Calculations with PBEsol in the unnamed plane-wave code give the density of states near the Fermi level and Debye temperature of the 20 crystals that contain carbon shown in the table. Note on the columns: the mean atomic mass is obtained from the formula, not from the calculations.

| crystal | structure | mean atomic mass (u) | DOS within 0.2 eV of the Fermi level (states/eV per atom) | elastic Debye temperature (K) |
|---|---|---|---|---|
| VAlC2 | R-3m | 25.49 | 0.254 | 908 |
| Ti4CN3 | P4/mmm | 30.69 | 0.380 | 967 |
| NbVCN | Pmm2 | 42.47 | 0.685 | 772 |
| Zr3CN2 | I4/mmm | 52.28 | 0.270 | 708 |
| TaV2MoC4 | C2/m | 53.35 | 0.454 | 739 |
| Hf2V2CN3 | C2/m | 64.11 | 0.495 | 594 |
| TaNbMoC3 | I4mm | 67.64 | 0.386 | 668 |
| Ta2NbVC4 | P4/mmm | 69.22 | 0.440 | 669 |
| ZrTaC2 | P4/mmm | 74.05 | 0.284 | 646 |
| ZrNbRuC | P-6m2 | 74.30 | 0.616 | 437 |
| TaNbC2 | Pmma | 74.47 | 0.385 | 558 |
| HfTa2SiC4 | P3m1 | 77.06 | 0.532 | 363 |
| HfTaNbC3 | Imm2 | 81.40 | 0.294 | 631 |
| VWC | I-4m2 | 82.26 | 0.655 | 505 |
| Hf2TaC3 | I4/mmm | 95.66 | 0.217 | 580 |
| HfTa3C4 | Pmmm | 96.17 | 0.316 | 588 |
| WMoC | Pmn2_1 | 97.27 | 0.529 | 523 |
| Hf2GaC | P6_3/mmc | 109.68 | 0.293 | 401 |
| W4C3 | Cmmm | 110.20 | 0.383 | 530 |
| Hf6Al2CN | C2/m | 115.09 | 0.506 | 388 |

The Debye temperature ranges from 363 K for HfTa2SiC4 to 967 K for Ti4CN3. A higher Debye temperature mostly goes with a lower mean atomic mass in this table. An exception: HfTa3C4 has a higher Debye temperature than ZrNbRuC (588 K and 437 K), but the mean atomic mass of HfTa3C4, 96.17 u, is higher than that of ZrNbRuC, 74.30 u. Likewise, W4C3 has a higher Debye temperature than HfTa2SiC4, 530 K against 363 K, while the mean atomic mass of W4C3 is higher than that of HfTa2SiC4, 110.20 u against 77.06 u. Of the crystals in the table, 7 contain hafnium. Their mean Debye temperature is 506 K, against 664 K for the others.